Computed shear modulus, transverse speed of sound, longitudinal speed of sound and density for a set of crystals of space group C2

Calculations with PET-OMat-S+D3(BJ) in UPET 0.3.1 provided the shear modulus, transverse speed of sound, longitudinal speed of sound and density of 9 crystals of space group C2, which are presented in the following table.

\begin{tabular}{lrrrr}
\hline
crystal & shear modulus (GPa) & transverse speed of sound (km/s) & longitudinal speed of sound (km/s) & density (g/cm³) \\
\hline
Hg6TeS5 & 12.76 & 1.30 & 3.00 & 7.55 \\
AlGa3Cd2Se8 & 20.39 & 2.00 & 3.58 & 5.08 \\
Al3GaCd2Se8 & 20.66 & 2.09 & 3.74 & 4.71 \\
Cd2AsP3 & 21.83 & 2.13 & 3.92 & 4.81 \\
Al3GaIn2Sb6 & 24.10 & 2.20 & 4.00 & 4.98 \\
TiWBi2O8 & 57.94 & 2.64 & 5.12 & 8.31 \\
AlGa3Ru2 & 87.05 & 3.15 & 5.74 & 8.75 \\
TaNbP2 & 119.34 & 3.65 & 6.39 & 8.97 \\
Sc3Ga2InN6 & 111.66 & 4.33 & 7.69 & 5.96 \\
\hline
\end{tabular}

Sc3Ga2InN6 shows the highest transverse speed of sound in the set, 4.33 km/s, while the lowest transverse speed of sound, 1.30 km/s, is found for Hg6TeS5. Ranked by longitudinal speed of sound, the crystals fall in precisely the order they take when ranked by transverse speed of sound. Of the crystals in the table, 3 contain cadmium. Their transverse speed of sound averages 2.07 km/s, against 2.88 km/s for the others.